We have now calculated the transverse speed of sound and bulk modulus for 14 crystals that contain cadmium, using SevenNet-l3i5 in SevenNet, and the results are collected in the table. The mean atomic mass is given by the formula of each crystal and is not an output of the calculations.

```
crystal        structure  transverse speed of sound (km/s)  bulk modulus (GPa)  mean atomic mass (u)
InCd2N              R-3m                               1.4                56.1                 88.41
ZnCd4HgTe3Se3         Cm                               1.5                38.3                111.28
YCd4BiO4          P4/mmm                               1.6                67.2                 81.15
MnCdTe2           P4/mmm                               1.8                50.6                105.64
Zn3CdSe3S            R3m                               2.0                56.0                 72.19
Na4MgCdCl8          P2/m                               2.0                23.7                 36.59
Mn4ZnCdS8          F-43m                               2.0                80.3                 46.72
ZnCd3F8             Cmmm                               2.2                81.5                 46.22
CaZn4CdO6             Cm                               2.3               107.7                 42.50
MgZn3Cd2O6            Cm                               2.3               112.8                 45.10
MgZn4CdO6             Cm                               2.6               119.7                 41.19
Lu2CdSiO6            R-3                               2.6               132.5                 58.64
Ca2ZnCdO4         P4/mmm                               3.5               123.2                 40.24
Mg2ZnCdO4         P4/mmm                               3.5               158.0                 36.30
```

As a rough rule here, the higher the transverse speed of sound, the higher the bulk modulus. Na4MgCdCl8 and InCd2N go against this. The transverse speed of sound of Na4MgCdCl8 is higher (2.0 km/s versus 1.4 km/s), but its bulk modulus, 23.7 GPa, is lower than the 56.1 GPa of InCd2N. The bulk modulus ranges from 23.7 GPa for Na4MgCdCl8 up to 158.0 GPa for Mg2ZnCdO4. Averaged over the 7 crystals that contain oxygen, the bulk modulus is 117.3 GPa. The other crystals average 55.2 GPa.